Table of onset of strong absorption, reflectance at 589 nm and band gap for crystals of three elements

Below are the onset of strong absorption, reflectance at 589 nm and band gap of 6 crystals of three elements. Each value was computed with mTASK in VASP 6.6.1. Before these calculations, the structures had been relaxed with a different method, r2SCAN.

```
crystal	onset of absorption above 10 per μm (eV)	reflectance at 589 nm (%)	band gap (eV)
CdSnP2 (P-4m2)	2.084	28	0.972
CdGeP2 (P-4m2)	2.432	26	0.620
CdSiP2 (P-4m2)	3.459	24	1.294
CsPbI3 (Cmcm)	3.869	11	3.712
ZnGeO3 (R3c)	5.016	10	3.193
ZnSiO3 (R3c)	7.376	8	5.719
```

The ranking by onset of strong absorption is the ranking by reflectance at 589 nm turned upside down, with no exception.